Using AM05 in VASP, we calculated the maximum atomic spin moments of 10 crystals that contain arsenic, and the results are listed below. The geometries come from an earlier relaxation with PBE. Unlike the other columns, the mean atomic mass comes straight from the formula rather than from the calculations.

\begin{tabular}{lrr}
\hline
crystal & max. spin moment of an atom (μB) & mean atomic mass (u) \\
\hline
Fe4As (P-43m) & 2.26 & 59.7 \\
Fe3NiSb7As (Pm) & 0.86 & 96.1 \\
LiMnAs (P4/nmm) & 1.75 & 45.6 \\
MnFeAs (P-62m) & 3.01 & 61.9 \\
Fe3NiAs8 (P2/m) & 0.48 & 68.8 \\
CrCoAs (P-62m) & 2.50 & 62.0 \\
Fe3NiSb3As5 (Pm) & 0.55 & 80.5 \\
CrNiAs (P-62m) & 2.86 & 61.9 \\
CrPtAs (P-62m) & 3.17 & 107.3 \\
Fe3NiSbAs7 (Pm) & 0.54 & 72.7 \\
\hline
\end{tabular}

Knowing the maximum atomic spin moment of a crystal in this set tells you little about its mean atomic mass. For maximum atomic spin moment, the extremes are CrPtAs (3.17 μB), with the largest value, and Fe3NiAs8 (0.48 μB), with the smallest value.